Distance to the site's neighbours and change in volume per atom of point defects in crystals that contain phosphorus

Each row is one of 8 point defects in crystals that contain phosphorus, and the columns give its distance to the site's neighbours and change in volume per atom as calculated with PBE+D3(BJ) using the unnamed code.

<table>
<tr><th>crystal</th><th>crystal structure</th><th>defect</th><th>mean distance to neighbours (Å)</th><th>change in volume (%)</th></tr>
<tr><td>AlB2PN2</td><td>Cm</td><td>8.33% O</td><td>1.4202</td><td>−2.85</td></tr>
<tr><td>SnSbPS6</td><td>R3</td><td>Ga-doped, cell of 36 atoms</td><td>2.5134</td><td>−2.11</td></tr>
<tr><td>ZrPCl</td><td>P3m1</td><td>Se-doped, +2.4% biaxial strain in the (0001) plane, cell of 27 atoms</td><td>2.7293</td><td>−1.35</td></tr>
<tr><td>Sb4P3Cl3</td><td>Pm</td><td>8.33% S</td><td>2.5039</td><td>−0.65</td></tr>
<tr><td>AgBiP2Se6</td><td>R-3</td><td>As-doped, cell of 40 atoms</td><td>2.2890</td><td>−0.36</td></tr>
<tr><td>Al2PN</td><td>R3m</td><td>6.25% O</td><td>2.2310</td><td>0.68</td></tr>
<tr><td>AsPO4</td><td>Pnma</td><td>V-doped, cell of 48 atoms</td><td>1.7196</td><td>1.34</td></tr>
<tr><td>NiPS3</td><td>C2/m</td><td>16.7% Mg</td><td>2.5549</td><td>2.35</td></tr>
</table>

The largest distance to the site's neighbours in the table belongs to Se-doped ZrPCl (2.7293 Å), the smallest to AlB2PN2 with 8.33% O (1.4202 Å). Compare the distance to the site's neighbours and change in volume per atom columns: no clear pattern links them. With 2.5134 Å and 2.5549 Å, Ga-doped SnSbPS6 and NiPS3 with 16.7% Mg are close in distance to the site's neighbours, yet their change in volume per atom is quite different, −2.11 % and 2.35 %.